### Results for point defects in crystals that contain indium: maximum shift of a host atom and defect formation energy

Each row of the table is one of 7 point defects in crystals that contain indium. The columns give the maximum shift of a host atom and defect formation energy. All entries were obtained with MACE-MPA-0 in MACE 0.3.16.

\begin{tabular}{lrrrr}
\hline
crystal & crystal structure & defect & max. shift of a host atom (Å) & defect formation energy (eV) \\
\hline
In4Se3S3 & R32 & S-on-Se antisite, cell of 30 atoms & 0.1 & -0.16 \\
AlIn2Cu3O6 & C2/m & Al-on-Cu antisite (4-fold site), cell of 36 atoms & 0.2 & -1.51 \\
AlInBAs3 & Imm2 & Al-on-In antisite, cell of 30 atoms & 0.2 & -0.70 \\
Ga2InBi2Sb & P3m1 & Bi-on-In antisite, cell of 24 atoms & 0.2 & 0.83 \\
GaIn2SbAs2 & P3m1 & In interstitial, cell of 25 atoms & 2.4 & 1.68 \\
GaInCuO4 & R3m & Ga vacancy, cell of 27 atoms & 0.3 & 4.71 \\
AlIn6As6P & Cm & P interstitial, cell of 29 atoms & 0.8 & 1.69 \\
\hline
\end{tabular}

The defect formation energy ranges from −1.51 eV for the Al-on-Cu antisite in AlIn2Cu3O6 to 4.71 eV for the Ga vacancy in GaInCuO4. In most pairs of crystals, the one with the larger maximum shift of a host atom also has the higher defect formation energy. An exception appears with the Al-on-Cu antisite in AlIn2Cu3O6 and the S-on-Se antisite in In4Se3S3. With 0.2 Å, the Al-on-Cu antisite in AlIn2Cu3O6 has the larger maximum shift of a host atom, while the S-on-Se antisite in In4Se3S3 has 0.1 Å. The defect formation energy of the Al-on-Cu antisite in AlIn2Cu3O6, −1.51 eV, is lower than the −0.16 eV of the S-on-Se antisite in In4Se3S3. Taken together, the 3 crystals that contain gallium average 2.41 eV in defect formation energy. The remaining crystals average −0.17 eV.

Defect charge: neutral. Reference for exchanged atoms: the pure elements.